Here we look at 7 crystals of space group C2/m that contain nitrogen. Their transverse speed of sound, longitudinal speed of sound and minimum optical phonon frequency, given in the table, come from calculations with SevenNet-l3i5 carried out in SevenNet.

| crystal | transverse speed of sound (km/s) | longitudinal speed of sound (km/s) | min. optical phonon at Γ (cm⁻¹) |
|---|---|---|---|
| Hf7NbN8 | 2.895 | 5.7 | 85 |
| Hf2NbVN4 | 3.196 | 6.1 | 53 |
| Sc4In3N7 | 4.077 | 7.3 | 131 |
| Zr7NbN8 | 4.003 | 7.5 | 77 |
| Ti4NbN5 | 4.707 | 9.0 | 131 |
| Ti7NbN8 | 4.829 | 9.1 | 132 |
| Ti3CN2 | 5.484 | 9.5 | 171 |

The transverse speed of sound and the minimum optical phonon frequency tend to rise together: where the transverse speed of sound is higher, the minimum optical phonon frequency is usually higher too. One exception is Hf2NbVN4 compared with Hf7NbN8. Its transverse speed of sound of 3.196 km/s exceeds the 2.895 km/s of Hf7NbN8, while its minimum optical phonon frequency of 53 cm⁻¹ is lower than the 85 cm⁻¹ of Hf7NbN8. Of all the crystals in the table, Ti3CN2 has the highest minimum optical phonon frequency, 171 cm⁻¹, and Hf2NbVN4 the lowest, 53 cm⁻¹. Among the crystals, 3 contain titanium. Their mean minimum optical phonon frequency is 145 cm⁻¹, against 86 cm⁻¹ for the others.